**Table of volume per atom and band gap for crystals that contain oxygen**

The volume per atom and band gap in this table rest on calculations with LDA in VASP 6.6.1 and cover 17 crystals that contain oxygen.

```
crystal,structure,volume per atom (Å³),band gap (eV)
Li4GeO4,Cmcm,9.30,4.2
Li2NbVO6,R-3,9.53,1.4
HfSiO4,Cmmm,9.91,1.8
SrGeO3,cubic perovskite,10.89,0.4
Sc2O3,C2/m,11.58,3.7
Ba2TiMnO6,P4/mmm,11.91,0.0
BaSrTi2O6,Cm,11.95,1.9
SrTiNbPbO6,I-4,12.18,0.0
Mg2ScTaO6,Fm-3m,12.21,1.1
SrHf2PbO6,P4/mmm,13.49,3.3
Ba2ScNbO6,Fm-3m,13.51,2.7
ZrHfPb2O6,Pmm2,13.89,2.1
CsLuFeO3,Imm2,14.23,0.0
Sr2TaBiO6,R-3,14.37,2.2
BaCaPb2O6,P4/mmm,14.85,0.0
CsLaO2,P4mm,20.63,1.2
Cs4WTeO6,P3,24.98,2.1
```

In these crystals, the volume per atom does not follow the band gap in any clear way. The table places Cs4WTeO6 at the top in volume per atom with 24.98 Å³ and Li4GeO4 at the bottom with 9.30 Å³. Among the crystals that contain caesium, 3 in number, the volume per atom averages 19.95 Å³. Among the rest it averages 12.11 Å³. The volumes that LDA gives usually fall slightly below the measured ones, so the densities come out slightly high.